Films that contain lithium: surface energy and density of states near the Fermi level

The following table gives surface energy and density of states near the Fermi level for 10 films that contain lithium. The values were obtained from PBE calculations performed with SIESTA 5.4.2.

<table>
<tr><th>crystal</th><th>crystal structure</th><th>film</th><th>surface energy (J/m²)</th><th>DOS within 0.2 eV of the Fermi level (states/eV per atom)</th></tr>
<tr><td>LiAgH3(11-20)</td><td>R3c</td><td>5.0 Å</td><td>0.23</td><td>0.0</td></tr>
<tr><td>LiAl(110)</td><td>Fd-3m</td><td>11.2 Å</td><td>0.82</td><td>0.2</td></tr>
<tr><td>Li2Au3Sn(010)</td><td>C2/m</td><td>4.2 Å</td><td>0.80</td><td>0.4</td></tr>
<tr><td>LiIn2(0001)</td><td>CdI2 type</td><td>14.4 Å</td><td>0.55</td><td>0.4</td></tr>
<tr><td>Li2Ag(11-20)</td><td>R3m</td><td>7.4 Å</td><td>0.64</td><td>0.4</td></tr>
<tr><td>LiTiS2(10-10)</td><td>P-3m1</td><td>11.7 Å</td><td>0.62</td><td>0.4</td></tr>
<tr><td>LiCuPb(11-20)</td><td>P6_3/mmc</td><td>7.0 Å</td><td>0.74</td><td>0.4</td></tr>
<tr><td>LiNiO2(001)</td><td>I4_1/amd</td><td>6.3 Å</td><td>1.31</td><td>0.6</td></tr>
<tr><td>LiYGa4(11-20)</td><td>P-6m2</td><td>4.4 Å</td><td>0.96</td><td>0.7</td></tr>
<tr><td>Li2LuIn(110)</td><td>Heusler</td><td>7.2 Å</td><td>1.08</td><td>0.8</td></tr>
</table>

In general, the surface energy is higher where the density of states near the Fermi level is higher, although the trend is not strict. The tendency does not hold for LiIn2(0001) and LiAl(110). Although LiIn2(0001) has a higher density of states near the Fermi level (0.4 states/eV per atom, against 0.2 states/eV per atom for LiAl(110)), its surface energy of 0.55 J/m² is lower than the 0.82 J/m² of LiAl(110).